# Point defects in crystals that contain zinc, calculated defect formation energy, maximum shift of a host atom and outward shift of the neighbours

The table lists the defect formation energy, maximum shift of a host atom and outward shift of the neighbours of 12 point defects in crystals that contain zinc, calculated with MACE-MPA-0+D3(BJ) in MACE 0.3.16.

```
crystal,crystal structure,defect,defect formation energy (eV),max. shift of a host atom (Å),mean outward shift of neighbours (Å)
MgZnSn2O6,R3,"Sn vacancy (site 2 of 2), cell of 39 atoms",10.31,0.293,0.166
MgZnSi2O6,R3,"Mg vacancy, cell of 39 atoms",7.25,0.302,0.053
Mg5ZnO6,P31m,"O vacancy (site 2 of 3), cell of 35 atoms",6.88,0.052,-0.050
MgZn2O3,P-3m1,"Mg vacancy, cell of 23 atoms",6.78,0.135,0.131
MgZnO2,P-3m1,"O vacancy (next to 6 Zn), cell of 47 atoms",4.84,0.124,-0.102
Mg3ZnSi4N8,P1,"N vacancy (site 2 of 8), cell of 31 atoms",4.71,0.091,-0.071
ZnO,wurtzite,"Zn vacancy, cell of 35 atoms",4.49,0.316,0.159
MgZn2CdO4,R3m,"Cd vacancy, cell of 31 atoms",3.82,0.167,-0.017
ZnCdH4O4,P2/m,"O vacancy (1-fold site), cell of 29 atoms",3.77,1.072,-0.948
MgZnCd2S4,P3m1,"S vacancy (next to 3 Cd and 1 Zn), cell of 31 atoms",2.83,0.542,-0.239
TiZn,CsCl type,"Ti vacancy, cell of 31 atoms",2.09,0.188,-0.188
Cu2ZnSnS4,I-42m,"Zn-on-Sn antisite, cell of 32 atoms",0.00,0.113,-0.112
```

In this table, maximum shift of a host atom and defect formation energy show no clear relation. Range of the maximum shift of a host atom: from 0.052 Å for the O vacancy in Mg5ZnO6 to 1.072 Å for the O vacancy in ZnCdH4O4. Each defect is neutral, and any atom added or removed is exchanged with its pure element.